Crystals of space group Cmmm compared by bulk modulus and Young's modulus

Calculations with MACE-MPA-0 in MACE give the bulk modulus and Young's modulus shown here. The set holds 10 crystals of space group Cmmm.

| crystal | bulk modulus (GPa) | Young's modulus (GPa) |
|---|---|---|
| BaCaAl4Ga4 | 49 | 70 |
| NaLiTa2O6 | 144 | 251 |
| Y2ScTaO7 | 152 | 198 |
| AgMo | 183 | 126 |
| PtOsO4 | 194 | 145 |
| Co3Ru | 212 | 299 |
| AgRu3 | 236 | 279 |
| V4AlGaB4 | 238 | 346 |
| Ti3NbN4 | 262 | 361 |
| NbW | 280 | 251 |

As a rule, a higher Young's modulus goes with a higher bulk modulus. Some crystals may not follow it. NaLiTa2O6 goes against this. Its Young's modulus is higher than that of PtOsO4, 251 GPa against 145 GPa. Yet its bulk modulus is lower: 144 GPa against 194 GPa.